Calculated Young's modulus, mean nearest-neighbour distance, maximum zone-centre phonon frequency without LO shift and lattice parameter b in crystals of space group Cccm

This table covers 6 crystals of space group Cccm. For each crystal it gives Young's modulus, mean nearest-neighbour distance, maximum zone-centre phonon frequency without LO shift and lattice parameter b, as calculated with PET-OMat-S in UPET.

```
crystal   Young's modulus (GPa)  mean nearest-neighbour distance (Å)  max. phonon at Γ, no LO shift (cm⁻¹)   b (Å)
BaGa2Te4                     27                                 2.80                                   223  12.275
CaGa2Te4                     33                                 2.77                                   227  11.543
Al4NiAu                      69                                 2.56                                   344   8.787
Al4AuPt                      64                                 2.65                                   342   8.769
Al4AgAu                      57                                 2.68                                   272   8.747
Al4AuPd                      74                                 2.66                                   294   8.742
```

The Young's modulus is highest for Al4AuPd (74 GPa). It is lowest for BaGa2Te4 (27 GPa). The mean nearest-neighbour distance and the Young's modulus tend to move in opposite directions in this table. The tendency fails for Al4AuPd and Al4NiAu. The mean nearest-neighbour distance is 2.66 Å for Al4AuPd and 2.56 Å for Al4NiAu. The Young's modulus is 74 GPa for Al4AuPd and 69 GPa for Al4NiAu, so that of Al4AuPd is higher.